# Films that contain tellurium: ionisation energy, electron affinity and minimum direct gap

This table holds calculated values of ionisation energy, electron affinity and minimum direct gap for 16 films that contain tellurium. The calculations used HSE06 and were run in VASP 6.6.1. Structures used here come from earlier relaxations with PBEsol.

```
crystal	crystal structure	film	ionisation energy (eV)	electron affinity (eV)	minimum direct gap (eV)
CaCdTe2(110)	–	9 Å, Cd at the surface	5.82	4.989	0.99
Hg2TeS(11-20)	P3m1	8.8 Å	5.76	4.226	1.54
CdHgTeSe(11-20)	R3m	8.9 Å	5.75	4.199	1.55
Ag2Te(001)	P2_1/c	15.2 Å	4.51	4.184	0.33
BeTe(110)	zinc blende	6.0 Å	5.91	4.075	2.61
Hg2TeSe(110)	–	9 Å, Te at the surface	5.23	4.054	1.17
HgTe(110)	zinc blende	6.9 Å	5.29	3.873	1.42
InTlTe2(101)	I4/mcm	10.8 Å	4.96	3.865	1.51
GaCuTe2(110)	I-42d	8.5 Å	5.26	3.665	1.91
Pb5TeSe4(110)	C2/m	8.2 Å	4.94	3.499	1.44
GaCuTeS(11-20)	R3m	4.0 Å	5.94	3.352	2.66
Zn5TeSeS3(100)	Imm2	7.9 Å	5.66	3.154	2.51
SnPb4TeSe4(11-20)	R3m	4.3 Å	5.00	3.142	1.87
MgTe(11-20)	wurtzite	16.0 Å	6.43	3.021	3.41
Mg4TeSeS2(11-20)	P3m1	10.5 Å	6.13	2.947	3.19
BaTe(110)	rock salt	19.7 Å	4.41	2.477	1.98
```

The minimum direct gap is largest for MgTe(11-20) at 3.41 eV and smallest for Ag2Te(001) at 0.33 eV. The table shows a tendency for the electron affinity to drop as the minimum direct gap rises. BeTe(110) and Pb5TeSe4(110) go against this tendency. BeTe(110) has the larger minimum direct gap (2.61 eV against 1.44 eV), yet its electron affinity, 4.075 eV, is larger than that of Pb5TeSe4(110), 3.499 eV. A further exception is Hg2TeS(11-20): its minimum direct gap of 1.54 eV is larger than the 1.17 eV of Hg2TeSe(110), yet its electron affinity (4.226 eV) is larger than that of Hg2TeSe(110) (4.054 eV). The mean minimum direct gap is 2.48 eV for the 4 crystals that contain sulfur and 1.68 eV for the remaining ones.